**Crystals of space group C2/m, with calculated formation energy, longitudinal speed of sound, Young's modulus and minimum optical phonon frequency**

This table lists the formation energy, longitudinal speed of sound, Young's modulus and minimum optical phonon frequency of 8 crystals of space group C2/m. All values were calculated with MACE-MPA-0 in MACE.

| crystal | formation energy (eV/atom) | longitudinal speed of sound (km/s) | Young's modulus (GPa) | min. optical phonon at Γ (cm⁻¹) |
|---|---|---|---|---|
| Ni3Bi4 | 0.0054 | 3.10 | 62.4 | 58.43 |
| Sn4TeSeS2 | -0.3742 | 3.59 | 49.7 | -37.00 |
| Mg2CdHg3O6 | -1.3597 | 3.89 | 68.2 | 64.40 |
| Y2ScAu3O6 | -2.3296 | 4.57 | 97.0 | 44.89 |
| Mg2TiGeO6 | -2.5504 | 7.22 | 146.2 | -104.57 |
| TaNb3O8 | -2.6461 | 6.98 | 195.1 | -165.64 |
| Ca2TaBiO6 | -2.6910 | 5.56 | 137.2 | -68.00 |
| LaMg2NbO6 | -2.8941 | 6.22 | 111.2 | -136.02 |

As a rule, the minimum optical phonon frequency is lower where the longitudinal speed of sound is higher. This is a tendency, not a strict law. Mg2CdHg3O6 and Ni3Bi4 go against this tendency. Mg2CdHg3O6 has the higher longitudinal speed of sound of the two (3.89 km/s against 3.10 km/s), yet its minimum optical phonon frequency (64.40 cm⁻¹) is higher than that of Ni3Bi4 (58.43 cm⁻¹). Of the crystals listed, Mg2CdHg3O6 has the highest minimum optical phonon frequency (64.40 cm⁻¹) and TaNb3O8 the lowest (-165.64 cm⁻¹). Imaginary phonon frequencies are written as negative numbers in this table. Their presence means that the structure, in this form, is not stable.